Computed distance to the site's neighbours and change in volume per atom of point defects in crystals that contain cobalt

For 8 point defects in crystals that contain cobalt, distance to the site's neighbours and change in volume per atom were computed with EAM, using LAMMPS, and are collected below.

```
crystal    crystal structure                      defect  mean distance to neighbours (Å)  change in volume (%)
CoCu5                  P-3m1                      20% Pd                            2.635                 5.843
Fe2CoNi               P4/mmm                      25% Au                            2.584                 3.011
CoPt                  P4/mmm  Al-doped, cell of 32 atoms                            2.680                 1.038
Fe3Co5Pd2               P3m1                    11.1% Cu                            2.599                 0.202
CoCu               NiAs type  Fe-doped, cell of 36 atoms                            2.516                 0.006
Co3Cu                  P-6m2                     3.7% Ni                            2.507                −0.025
Co                       fcc                    6.25% Ni                            2.508                −0.173
FeCo2Pt                 C2/m                    8.33% Ni                            2.557                −0.180
```

At the top of the range sits Al-doped CoPt, with a distance to the site's neighbours of 2.680 Å. Co3Cu with 3.7% Ni is at the bottom with 2.507 Å. Set side by side, distance to the site's neighbours and change in volume per atom mostly move in the same direction, a larger distance to the site's neighbours going with a larger change in volume per atom. An exception is FeCo2Pt with 8.33% Ni against Co3Cu with 3.7% Ni. Its distance to the site's neighbours is larger (2.557 Å against 2.507 Å), yet its change in volume per atom is smaller (−0.180 % against −0.025 %).